Calculations with PBEsol in VASP gave the defect formation energy and density of states near the Fermi level of the 12 oxygen vacancies listed here.

```
crystal     crystal structure                                                     defect  defect formation energy (eV)  DOS within 0.4 eV of the Fermi level (states/eV per atom)
Mg2ZnHgO4              P4/mmm        O vacancy (next to 2 Hg and 4 Mg), cell of 31 atoms                          1.33                                                        0.0
CaPd3O4                 Pm-3n                                O vacancy, cell of 31 atoms                          3.23                                                        0.3
Li3FeCo2O6               C2/m  O vacancy (next to 2 Co, 1 Fe and 3 Li), cell of 35 atoms                          3.01                                                        0.3
IrMoO5                   Amm2        O vacancy (next to 1 Ir and 2 Mo), cell of 27 atoms                          3.50                                                        0.3
Ba2TiNbO6              P4/mmm        O vacancy (next to 1 Nb and 1 Ti), cell of 29 atoms                          6.26                                                        0.3
Sr2ZrRuO6                I4/m                  O vacancy (6-fold site), cell of 29 atoms                          4.96                                                        0.4
HfTiW2O8                 Cmm2                  O vacancy (site 3 of 4), cell of 23 atoms                          5.73                                                        0.4
MgFe4GeO8               F-43m        O vacancy (next to 3 Fe and 1 Mg), cell of 27 atoms                          3.44                                                        0.5
ZnCuO2                   P3m1        O vacancy (next to 1 Cu and 3 Zn), cell of 35 atoms                          2.79                                                        0.5
IrRuO4                P-42_1m        O vacancy (next to 1 Ir and 2 Ru), cell of 23 atoms                          3.89                                                        0.6
SrRuO3                   Cmcm                  O vacancy (5-fold site), cell of 29 atoms                          3.69                                                        0.6
PtRhO4                   Cmmm        O vacancy (next to 2 Pt and 1 Rh), cell of 23 atoms                          2.69                                                        0.6
```

No clear relation between the density of states near the Fermi level and the defect formation energy appeared in this table. The defect formation energy ranged from 1.33 eV for the O vacancy in Mg2ZnHgO4 to 6.26 eV for the O vacancy in Ba2TiNbO6. All defects were neutral. Their energies referred to atoms exchanged with the pure elements.